**Films that contain selenium compared by surface energy and band gap**

The following values of the surface energy and band gap refer to 12 films that contain selenium and were obtained from PBEsol calculations performed with the unnamed plane-wave code.

| crystal | crystal structure | film | surface energy (J/m²) | band gap (eV) |
|---|---|---|---|---|
| Zn5Te2Se2S(11-20) | R3m | 4.1 Å | 0.27 | 2.5 |
| PbSe(110) | rock salt | 4.4 Å | 0.28 | 1.5 |
| Cd5Te3Se2(100) | I-4m2 | 9.0 Å | 0.28 | 1.2 |
| CdSe(10-10) | wurtzite | 11.2 Å | 0.30 | 1.1 |
| SnSeS(110) | Imma | 5.3 Å | 0.33 | 1.0 |
| HfTiSe4(010) | Pc | 12.9 Å | 0.96 | 0.6 |
| FeAsSe(010) | P2_1/c | 5.8 Å | 1.29 | 0.2 |
| HfGeSe(100) | P4/nmm | 11.1 Å | 1.38 | 0.0 |
| Cs2Pt3Se2S2(110) | Fmm2 | 8.4 Å | 0.84 | 0.0 |
| Co3Se4(001) | C2/m | 10.6 Å | 1.28 | 0.0 |
| PtTeSe(10-10) | P-3m1 | 10.2 Å | 0.68 | 0.0 |
| InSe(010) | Pnnm | 22.1 Å | 0.60 | 0.0 |

A tendency can be seen for the surface energy to be lower in those crystals whose band gap is larger. The tendency does not hold for HfTiSe4(010) and InSe(010). With a band gap of 0.6 eV, HfTiSe4(010) exceeds InSe(010) (0.0 eV) in this respect, but its surface energy of 0.96 J/m² is higher than that of InSe(010), which is 0.60 J/m². FeAsSe(010) and Cs2Pt3Se2S2(110) likewise depart from the tendency: FeAsSe(010) has the larger band gap (0.2 eV against 0.0 eV), but its surface energy of 1.29 J/m² is higher than that of Cs2Pt3Se2S2(110), which is 0.84 J/m². Of the crystals listed, 3 contain tellurium. Their surface energy averages 0.41 J/m², while the remaining crystals average 0.81 J/m². The highest surface energy in the table belongs to HfGeSe(100) (1.38 J/m²), the lowest to Zn5Te2Se2S(11-20) (0.27 J/m²).